Computed density of states near the Fermi level and Fermi velocity for crystals of three elements

Calculations with PBE, run in FLEUR MaX-R8.1, supply the density of states near the Fermi level and Fermi velocity of the 12 crystals of three elements in the table. Before these calculations, the crystal structures had been relaxed with PBEsol. The mean atomic mass does not come from the calculations but follows directly from the formula.

```
crystal     structure  mean atomic mass (u)  DOS within 0.2 eV of the Fermi level (states/eV per atom)  mean Fermi velocity (×10⁵ m/s)
LiMgSn   half-Heusler                 49.98                                                       0.42                            8.42
GaInPt   half-Heusler                126.54                                                       0.38                           10.76
MnRu2Si       Heusler                 71.29                                                       0.58                            2.98
MnNi2Pt          R-3m                 91.85                                                       1.41                            2.48
ZnNiPd2        P4/mmm                 84.23                                                       0.78                            2.80
TaNbC2         P4/mmm                 74.47                                                       0.34                            8.67
MgCuO2           R-3m                 29.96                                                       1.38                            1.29
GaCu2Ir       Heusler                 97.26                                                       0.45                            6.82
TlAuO2           R-3m                108.34                                                       0.32                            3.40
HfVFe2        Heusler                 85.28                                                       0.92                            2.67
CuPtS2          P-3m1                 80.69                                                       0.50                            5.22
TaVTe2           R-3m                121.77                                                       1.22                            3.11
```

The Fermi velocity ranges from 1.29 ×10⁵ m/s for MgCuO2 to 10.76 ×10⁵ m/s for GaInPt. The Fermi velocity and the density of states near the Fermi level mostly move in opposite directions in this table. One exception involves LiMgSn and TlAuO2. Although LiMgSn has the higher Fermi velocity, with 8.42 ×10⁵ m/s against 3.40 ×10⁵ m/s, its density of states near the Fermi level of 0.42 states/eV per atom is higher than that of TlAuO2, 0.32 states/eV per atom.